### On the mean nearest-neighbour distance and band gap of films that contain oxygen

The following table gathers calculated mean nearest-neighbour distance and band gap for 18 films that contain oxygen. The calculations were performed in Quantum ESPRESSO at the PBE level.

\begin{tabular}{lrrrr}
\hline
crystal & crystal structure & film & mean nearest-neighbour distance (Å) & band gap (eV) \\
\hline
Ti2O3(0001) & R-3c & 9.3 Å & 1.946 & 0.0 \\
BaZrO2(11-20) & R3m & 7.5 Å & 2.133 & 0.0 \\
Ti3SeO5(100) & – & 14 Å, Se at the surface & 1.989 & 0.0 \\
MoO2(001) & P4\_2/mnm & 8.0 Å & 1.917 & 0.0 \\
NbO2(100) & C2/m & 6.2 Å & 1.919 & 0.0 \\
Mg3Ni2O5(0001) & – & 11 Å, Ni at the surface & 2.034 & 0.0 \\
RbBaAg2O4(001) & – & 9 Å, Rb at the surface & 2.192 & 0.0 \\
NaNbO2(11-20) & P6\_3/mmc & 4.5 Å & 2.018 & 0.0 \\
Cs2O(11-20) & R-3m & 12.8 Å & 2.715 & 0.6 \\
BaSn2PbO6(100) & I-42m & 11.7 Å & 2.166 & 0.9 \\
HfGeO4(100) & Cmmm & 6.5 Å & 1.899 & 1.6 \\
TaVO5(100) & Pmn2\_1 & 9.4 Å & 1.761 & 1.6 \\
Bi2SeO2(101) & I4/mmm & 7.5 Å & 2.326 & 1.7 \\
Ga2O3(110) & C2/m & 9.0 Å & 1.858 & 1.9 \\
GaBiO3(001) & C2/m & 6.9 Å & 2.054 & 2.2 \\
Y2O3(010) & Pbcn & 11.6 Å & 2.211 & 2.8 \\
TiO2(010) & Pbca & 4.6 Å & 1.829 & 3.4 \\
HfO2(001) & P2\_1/c & 10.5 Å & 2.008 & 4.4 \\
\hline
\end{tabular}

Of the crystals in the table, Cs2O(11-20) has the largest mean nearest-neighbour distance, at 2.715 Å, and TaVO5(100) the smallest, at 1.761 Å. Within this table, the band gap and the mean nearest-neighbour distance show no clear relation to one another.